We calculate the elastic constant C12, Debye temperature and band gap of 15 crystals that contain barium. We use PBEsol and run the calculations in Quantum ESPRESSO 7.5. The table below shows the results.

```
crystal                    C12 (GPa)  elastic Debye temperature (K)  band gap (eV)
BaTaSbO6 (F-43m)                  83                         558.56            2.5
Ba2SnPbO6 (Fm-3m)                 71                         431.63            0.0
BaFe2P2 (I4/mmm)                  68                         412.82            0.0
BaSr2O3 (P-3m1)                   52                         380.96            2.6
BaIrO3 (cubic perovskite)        145                         378.81            0.0
KBa2BrO6 (Fm-3m)                  40                         366.43            1.5
BaSb2O6 (P-31m)                   97                         361.25            3.0
BaSi2 (CdI2 type)                 37                         340.24            0.0
Ba6GeO8 (Fm-3m)                   52                         325.08            0.8
BaWO4 (I4_1/a)                    60                         259.40            4.7
BaClF (P4/nmm)                    27                         245.43            5.2
Ba2AuP (Heusler)                  23                         201.00            0.5
Ba2AuClO2 (R-3m)                  44                         175.09            2.3
BaHg (CsCl type)                  20                         144.25            0.0
Ba2Hg (I4/mmm)                    13                         124.59            0.0
```

The Debye temperature and the elastic constant C12 tend to rise together. A higher Debye temperature usually goes with a higher elastic constant C12. An exception is KBa2BrO6 against BaWO4. Its Debye temperature is higher (366.43 K against 259.40 K), yet its elastic constant C12 is lower (40 GPa against 60 GPa). Compare KBa2BrO6 with BaSb2O6. The Debye temperature is almost equal (366.43 K and 361.25 K). The elastic constant C12 is not (40 GPa and 97 GPa). The 9 crystals that contain oxygen have a mean Debye temperature of 359.69 K. The others have a mean of 244.72 K.

Expect the band gaps from PBEsol to be smaller than measured ones, as they usually are.